This table covers 10 crystals of space group P4/mmm. For each it gives basal-plane Drude plasma energy and lattice parameter a, as calculated with PBE using SIESTA 5.4.2.

| crystal | basal-plane Drude plasma energy (eV) | a (Å) |
|---|---|---|
| CaLa | 3.853 | 3.70 |
| CaCuO2 | 5.117 | 3.90 |
| ZnNi | 5.280 | 2.76 |
| PdRh | 7.378 | 2.75 |
| NiTc | 7.383 | 2.57 |
| NbIr | 7.710 | 2.88 |
| CuIr | 8.014 | 2.66 |
| AgAu | 8.776 | 2.93 |
| InSn | 9.963 | 3.53 |
| AlIn | 11.137 | 3.22 |

Knowing the lattice parameter a of a crystal here says little about its basal-plane Drude plasma energy.